**Volume per atom and maximum zone-centre phonon frequency without LO shift of crystals that contain nitrogen**

This table holds calculated volume per atom and maximum zone-centre phonon frequency without LO shift for 10 crystals that contain nitrogen. The calculations used PET-OMAD-S and were run in UPET 0.3.1.

| crystal | volume per atom (Å³) | max. phonon at Γ, no LO shift (cm⁻¹) |
|---|---|---|
| VW3N4 (P-6m2) | 9.701 | 573.0 |
| Zr3RuN4 (P-6m2) | 11.181 | 623.0 |
| HfNb4N5 (I4/m) | 10.759 | 626.2 |
| YSc2Ga3N6 (P3m1) | 10.785 | 659.1 |
| ScAlN2 (P-6m2) | 11.603 | 673.0 |
| Sc2GaIn3N6 (P4mm) | 11.689 | 691.7 |
| Hf2Ti2C3N (R3m) | 10.924 | 696.4 |
| ScAl2GaN4 (P3m1) | 11.594 | 780.4 |
| Si2Ge3SnN8 (Pm) | 12.206 | 1009.5 |
| Sr2BN2Cl (R-3m) | 20.166 | 1728.0 |

The maximum zone-centre phonon frequency without LO shift and the volume per atom tend to increase together in this table. Compare YSc2Ga3N6 with Zr3RuN4. The maximum zone-centre phonon frequency without LO shift is 659.1 cm⁻¹ for YSc2Ga3N6 and 623.0 cm⁻¹ for Zr3RuN4. The volume per atom is 10.785 Å³ for YSc2Ga3N6 and 11.181 Å³ for Zr3RuN4, so YSc2Ga3N6 has the smaller volume per atom despite its higher maximum zone-centre phonon frequency without LO shift. The volume per atom ranges from 9.701 Å³ for VW3N4 to 20.166 Å³ for Sr2BN2Cl.